Ionisation energy and electron affinity of films that contain platinum

The table lists the ionisation energy and electron affinity of 8 films that contain platinum, calculated with PBE in SIESTA 5.4.2.

<table>
<tr><th>crystal</th><th>crystal structure</th><th>film</th><th>ionisation energy (eV)</th><th>electron affinity (eV)</th></tr>
<tr><td>Na2PtO2(010)</td><td>Immm</td><td>4.6 Å</td><td>2.288</td><td>1.9</td></tr>
<tr><td>Y2Pt2BiSb(11-20)</td><td>R3m</td><td>4.7 Å</td><td>3.253</td><td>3.0</td></tr>
<tr><td>PtTeS(11-20)</td><td>P3m1</td><td>3.8 Å</td><td>4.716</td><td>4.0</td></tr>
<tr><td>ZnPtAs2(11-20)</td><td>R3m</td><td>4.1 Å</td><td>4.741</td><td>4.1</td></tr>
<tr><td>Pt3Te4Se2(010)</td><td>Cm</td><td>4.0 Å</td><td>4.992</td><td>4.2</td></tr>
<tr><td>PtTe2(10-10)</td><td>CdI2 type</td><td>3.5 Å</td><td>4.894</td><td>4.5</td></tr>
<tr><td>PtSiS(001)</td><td>P2_13</td><td>5.8 Å</td><td>5.577</td><td>4.6</td></tr>
<tr><td>PdPtS2(100)</td><td>–</td><td>9 Å, S at the surface</td><td>5.376</td><td>5.3</td></tr>
</table>

The highest ionisation energy in the table belongs to PtSiS(001), at 5.577 eV, and the lowest to Na2PtO2(010), at 2.288 eV. Crystals with a higher ionisation energy mostly have a larger electron affinity as well. The tendency does not hold for Pt3Te4Se2(010) and PtTe2(10-10). Although the ionisation energy of Pt3Te4Se2(010), 4.992 eV, is higher than that of PtTe2(10-10), 4.894 eV, its electron affinity of 4.2 eV is smaller than the 4.5 eV of PtTe2(10-10). Of the crystals, 3 contain sulfur. Their mean ionisation energy is 5.223 eV, compared with 4.034 eV for the remainder.